# Computed minimum direct gap and effective electron mass for crystals that contain zinc

The entries in the table are the minimum direct gap and effective electron mass of 10 crystals that contain zinc, computed with PBE in FLEUR. These calculations start from structures relaxed with LDA, not with the method used for the properties themselves. Unlike the other columns, the mean atomic mass needs no calculation. It is fixed by the formula alone.

<table>
<tr><th>crystal</th><th>mean atomic mass (u)</th><th>minimum direct gap (eV)</th><th>electron mass (mₑ)</th></tr>
<tr><td>ZnCdHgTe3 (Imm2)</td><td>126.86</td><td>0.40</td><td>0.04</td></tr>
<tr><td>Zn3Te2Se (P3m1)</td><td>88.39</td><td>0.79</td><td>0.11</td></tr>
<tr><td>CdZnS2 (P-4m2)</td><td>60.48</td><td>1.60</td><td>0.16</td></tr>
<tr><td>Zn4WO7 (F-43m)</td><td>46.45</td><td>2.87</td><td>1.15</td></tr>
<tr><td>MgZnGe2O6 (R3)</td><td>33.09</td><td>3.40</td><td>0.30</td></tr>
<tr><td>Ca5ZnO6 (P-3m1)</td><td>30.15</td><td>3.65</td><td>0.69</td></tr>
<tr><td>MgZnF4 (Cmmm)</td><td>27.61</td><td>5.24</td><td>0.51</td></tr>
<tr><td>Mg2ZnO3 (P-3m1)</td><td>27.00</td><td>3.49</td><td>0.33</td></tr>
<tr><td>Mg4ZnO5 (Immm)</td><td>24.26</td><td>3.88</td><td>0.35</td></tr>
<tr><td>Mg5ZnO6 (P-3m1)</td><td>23.57</td><td>3.79</td><td>0.42</td></tr>
</table>

Of the crystals listed, Zn4WO7 has the largest effective electron mass, 1.15 mₑ, and ZnCdHgTe3 the smallest, 0.04 mₑ. If the crystals are compared in pairs, the one with the larger effective electron mass mostly has the larger minimum direct gap too. An exception is found in Zn4WO7 and Mg4ZnO5, where the crystal with the larger effective electron mass, Zn4WO7 (1.15 mₑ against 0.35 mₑ), has the smaller minimum direct gap, 2.87 eV against 3.88 eV.